# Copper interstitials: maximum shift of a host atom and defect formation energy

Please find below the maximum shift of a host atom and defect formation energy of 10 copper interstitials, which I calculated with PBE+D3(BJ) in VASP 6.6.1.

| crystal | crystal structure | defect | max. shift of a host atom (Å) | defect formation energy (eV) |
|---|---|---|---|---|
| Se | P3_121 | Cu interstitial, cell of 28 atoms | 0.45 | 1.4 |
| PtSnSe3S | P3m1 | Cu interstitial, cell of 25 atoms | 0.35 | 0.7 |
| TaSnS4 | P2/m | Cu interstitial, cell of 25 atoms | 0.24 | -0.1 |
| W3MoS8 | P-6m2 | Cu interstitial, cell of 49 atoms | 0.24 | 1.8 |
| Sb2Te3 | R-3m | Cu interstitial, cell of 36 atoms | 0.16 | 1.0 |
| Pt4Te4Se3S | P3m1 | Cu interstitial, cell of 37 atoms | 0.15 | 1.0 |
| VSe2 | CdI2 type | Cu interstitial, cell of 25 atoms | 0.12 | 0.5 |
| ZrS2 | CdI2 type | Cu interstitial, −4.5% biaxial strain in the (0001) plane, cell of 28 atoms | 0.12 | -0.3 |
| ZrTe2 | CdI2 type | Cu interstitial, cell of 28 atoms | 0.09 | 0.2 |
| Nb3Cl8 | P-3m1 | Cu interstitial, cell of 45 atoms | 0.08 | 1.5 |

The defect formation energy is highest for the Cu interstitial in W3MoS8 and lowest for the Cu interstitial in ZrS2, at 1.8 eV and -0.3 eV. As far as this table shows, the maximum shift of a host atom gives no clear indication of the defect formation energy.

All defects considered here are neutral. Their energies are given for atoms exchanged with the pure elements.